Calculated net spin moment per atom and band gap of crystals that contain manganese

The table below gives the net spin moment per atom and band gap of 10 crystals that contain manganese, all calculated with MS2 in GPAW. The geometries were taken from an earlier relaxation with r2SCAN.

| crystal | net moment per atom (μB) | band gap (eV) |
|---|---|---|
| MnFe (CsCl type) | 3.008 | 0.0 |
| RbMnF3 (cubic perovskite) | 0.000 | 3.0 |
| Mn2SeSO8 (Amm2) | 0.833 | 1.3 |
| MnPt2Sn (Heusler) | 1.074 | 0.0 |
| MnZnC2O6 (R-3) | 0.500 | 2.8 |
| MnAg2Sn (Heusler) | 1.072 | 0.0 |
| MnAu2Sn (Heusler) | 1.077 | 0.0 |
| MnSO4 (Cmcm) | 0.833 | 2.3 |
| MnPd2Sn (Heusler) | 1.080 | 0.0 |
| MnHO2 (P2_1/c) | 0.000 | 1.5 |

There is a general tendency for the band gap to be smaller in crystals with a larger net spin moment per atom. The tendency does not hold for MnZnC2O6 and MnHO2. With a net spin moment per atom of 0.500 μB, MnZnC2O6 exceeds MnHO2 (0.000 μB), while its band gap of 2.8 eV is larger than the 1.5 eV of MnHO2.